This section turns to 10 crystals that contain hafnium, whose effective electron mass and band gap were computed with r2SCAN as implemented in the unnamed code and are listed in the table that follows. Structural relaxation had been performed earlier with PBEsol, and the resulting crystal structures were used as they were. It should be kept in mind that the mean atomic mass is determined by the formula and is not an outcome of the calculations.

```
crystal                electron mass (mₑ)  band gap (eV)  mean atomic mass (u)
ZrHf3Se8 (Amm2)                      0.47           0.53                104.87
Hf2CoCuGe2 (R3m)                     0.50           0.93                104.12
Ba2HfPbO6 (I4/m)                     0.39           2.78                 75.63
Ba3SrZr2Hf2O12 (I4mm)                0.52           3.94                 61.55
Zr2Hf2SnO10 (R-3m)                   1.97           3.40                 54.54
HfGeO4 (C2/m)                        0.49           4.13                 52.52
Hf3Si3N8 (R3)                        0.98           3.22                 52.27
ZrHfGe2O6 (Pmm2)                     0.50           1.65                 51.10
SrSc2HfO6 (Pmc2_1)                   1.37           4.41                 45.20
HfSi2O6 (C222)                       0.56           5.51                 36.74
```

In most cases, a crystal whose band gap is larger than that of another has the lower mean atomic mass of the two, though some pairs depart from this pattern. An exception can be seen in Ba3SrZr2Hf2O12 compared with ZrHfGe2O6, since Ba3SrZr2Hf2O12 has a larger band gap (3.94 eV as opposed to 1.65 eV) but a higher mean atomic mass (61.55 u as opposed to 51.10 u).